The volume per atom and minimum direct gap of 7 crystals that contain sulfur were calculated with PBEsol+U in the unnamed plane-wave code and are gathered in the table that follows.

```
crystal	volume per atom (Å³)	minimum direct gap (eV)
CdZnS2 (R3m)	22.0	1.3
LiCuS (half-Heusler)	14.0	1.6
Cu2S (Cmcm)	16.0	1.0
BaZnSO (Cmcm)	18.9	2.5
ZrSO (P4/nmm)	13.4	0.6
Li2S (P6_3/mmc)	13.7	3.4
Zr2HfTiS8 (P-4m2)	19.4	0.7
```

Plotted against each other, the minimum direct gap and the volume per atom of these crystals scatter without a clear trend. Of the crystals in the table, CdZnS2 has the largest volume per atom, at 22.0 Å³, and ZrSO has the smallest, at 13.4 Å³.